Surface energy and density of states near the Fermi level of films with (11-20) faces that contain nitrogen

For 11 films with (11-20) faces that contain nitrogen, the surface energy and density of states near the Fermi level were calculated with PBEsol. The program used was VASP. The table below shows the results.

```
crystal           crystal structure   film  surface energy (J/m²)  DOS within 0.2 eV of the Fermi level (states/eV per atom)
Zr2Ti2CN3(11-20)                R3m  4.7 Å                    3.1                                                       0.40
Ba2N(11-20)                    R-3m  9.9 Å                    0.3                                                       0.45
Zr2Ti2C3N(11-20)               R-3m  6.3 Å                    3.1                                                       0.46
TaMoN2(11-20)                  P3m1  7.7 Å                    1.4                                                       0.46
ZrNb3C2N2(11-20)               P3m1  6.1 Å                    3.1                                                       0.53
ZrNbN2(11-20)                 P-6m2  6.1 Å                    2.6                                                       0.54
TiNbCN(11-20)                  P3m1  5.9 Å                    2.6                                                       0.56
ScTaN2(11-20)              P6_3/mmc  4.6 Å                    3.1                                                       0.56
Hf4Al2CN(11-20)               P-3m1  8.0 Å                    2.4                                                       0.64
NbMoN2(11-20)                 P-6m2  4.4 Å                    2.2                                                       0.69
Ti4AlCoN2(11-20)              P-6m2  4.4 Å                    2.4                                                       0.71
```

The density of states near the Fermi level is highest for Ti4AlCoN2(11-20), at 0.71 states/eV per atom, and lowest for Zr2Ti2CN3(11-20), at 0.40 states/eV per atom. Knowing the density of states near the Fermi level of a crystal in this table does not tell us much about its surface energy. Averaged over the 4 crystals that contain zirconium, the density of states near the Fermi level is 0.48 states/eV per atom. Averaged over the rest, it is 0.58 states/eV per atom.